## Computed band gaps across crystals that contain nitrogen

The band gaps of 8 crystals that contain nitrogen were computed in GPAW at the MS2 level and are listed here. The crystal structures were relaxed beforehand with r2SCAN. Unlike the other columns, the mean atomic mass follows directly from the formula.

<table>
<tr><th>crystal</th><th>structure</th><th>mean atomic mass (u)</th><th>band gap (eV)</th></tr>
<tr><td>NbN</td><td>WC type</td><td>53.46</td><td>0.000</td></tr>
<tr><td>Al2In2AsN3</td><td>P3m1</td><td>50.07</td><td>0.000</td></tr>
<tr><td>AlGa2BN4</td><td>Pm</td><td>29.16</td><td>3.134</td></tr>
<tr><td>TaNb4CrN6</td><td>P3m1</td><td>57.38</td><td>0.000</td></tr>
<tr><td>Ge3N4</td><td>P6_3/m</td><td>39.13</td><td>2.430</td></tr>
<tr><td>B2AsN</td><td>Pmn2_1</td><td>27.64</td><td>0.200</td></tr>
<tr><td>YAl5N6</td><td>P4/mmm</td><td>25.65</td><td>0.926</td></tr>
<tr><td>NaCN</td><td>Pmmn</td><td>16.34</td><td>5.810</td></tr>
</table>

Crystals with a higher mean atomic mass mostly have a smaller band gap. Compare AlGa2BN4 with YAl5N6: the mean atomic mass is 29.16 u against 25.65 u, while the band gap is 3.134 eV against 0.926 eV, so AlGa2BN4 has the larger band gap despite the higher mean atomic mass.